# Computed band gaps for crystals of space group Cm that contain arsenic

For 10 crystals of space group Cm that contain arsenic I computed the band gaps with MS2. The calculations were carried out in VASP 6.6.1, and the table summarizes the results. Before these calculations, I had relaxed all structures with PBE. I obtained the mean atomic mass from the chemical formula alone, not from the calculations.

| crystal | mean atomic mass (u) | band gap (eV) |
|---|---|---|
| Al3In3Bi2SbAs3 | 99.2 | 0.000 |
| In6As5P | 91.2 | 0.000 |
| Ga4Sb3As | 89.9 | 0.000 |
| Al3Ga3Bi2SbAs3 | 87.9 | 0.000 |
| In2AsP | 83.9 | 0.344 |
| AlGaIn2As4 | 78.3 | 0.410 |
| Al4In2As5P | 61.9 | 1.662 |
| Ga4AsP3 | 55.8 | 1.420 |
| Al5InAs5P | 54.6 | 1.780 |
| Al6As5P | 47.3 | 1.838 |

Crystals with a higher mean atomic mass tend to have a smaller band gap, although the trend is not strict. The trend breaks down for Al4In2As5P relative to Ga4AsP3. Its mean atomic mass is higher, at 61.9 u against 55.8 u, but its band gap is larger, at 1.662 eV against 1.420 eV. I find a mean band gap of 1.174 eV for the 6 crystals that contain phosphorus, and of 0.102 eV for the rest.